### Crystals that contain zinc, volume per atom and basal-plane lattice thermal conductivity at 300 K from calculation

Table contents: volume per atom and basal-plane lattice thermal conductivity at 300 K of 7 crystals that contain zinc, from PET-MAD-S 1.6 calculations performed with UPET.

| crystal | volume per atom (Å³) | basal-plane lattice thermal conductivity at 300 K (W/(m K)) |
|---|---|---|
| ZnCd2Te3 (P3m1) | 32.89 | 4.9 |
| KZnSb (P-6m2) | 31.26 | 5.8 |
| ZnCd2Se3 (P3m1) | 26.73 | 5.2 |
| KZnP (P-6m2) | 24.06 | 9.8 |
| ZnCd2S3 (P3m1) | 23.35 | 7.3 |
| Ca2ZnN2 (I4/mmm) | 15.94 | 10.0 |
| ZnF2 (rutile) | 11.53 | 6.5 |

The data show a general trend of basal-plane lattice thermal conductivity at 300 K falling with increasing volume per atom. Compared with ZnF2, KZnP has a larger volume per atom (24.06 Å³ against 11.53 Å³), while its basal-plane lattice thermal conductivity at 300 K is higher (9.8 W/(m K) against 6.5 W/(m K)). The basal-plane lattice thermal conductivity at 300 K ranges from 4.9 W/(m K) for ZnCd2Te3 to 10.0 W/(m K) for Ca2ZnN2. The 3 crystals that contain cadmium have a mean basal-plane lattice thermal conductivity at 300 K of 5.8 W/(m K), against 8.0 W/(m K) for the remainder.